Calculated mean nearest-neighbour distance, density and formation energy of crystals that contain fluorine

This table collects calculated mean nearest-neighbour distance, density and formation energy for 10 crystals that contain fluorine. All values come from PET-MAD-S 1.6 calculations carried out in UPET 0.3.1.

| crystal | mean nearest-neighbour distance (Å) | density (g/cm³) | formation energy (eV/atom) |
|---|---|---|---|
| BaSrZn2N2F2 (P4mm) | 2.293 | 5.776 | -1.77 |
| NaSnBr2F (P4/mmm) | 2.799 | 3.478 | -1.57 |
| Rb2SiF6 (Fm-3m) | 1.987 | 3.501 | -3.44 |
| Pb2PF (R-3m) | 2.826 | 8.476 | -0.94 |
| K2AlF5 (P4/mmm) | 2.047 | 2.592 | -3.55 |
| LaLuF6 (P2/m) | 2.265 | 5.652 | -4.36 |
| BaMgCl2F2 (R-3m) | 2.613 | 3.361 | -2.75 |
| BaZnAsF (P4/nmm) | 2.605 | 5.733 | -2.15 |
| Cs3KF4 (Pm-3m) | 2.946 | 4.170 | -2.86 |
| CaZnF4 (P4/mmm) | 2.227 | 4.246 | -3.34 |

On the whole, the formation energy is higher where the mean nearest-neighbour distance is larger. Compared with BaSrZn2N2F2, Cs3KF4 has the larger mean nearest-neighbour distance (2.946 Å against 2.293 Å) and yet the lower formation energy (-2.86 eV/atom against -1.77 eV/atom).

Although the mean nearest-neighbour distance of BaSrZn2N2F2 (2.293 Å) is close to that of LaLuF6 (2.265 Å), the formation energy is -1.77 eV/atom for the one and -4.36 eV/atom for the other. The formation energy ranges from -4.36 eV/atom for LaLuF6 to -0.94 eV/atom for Pb2PF.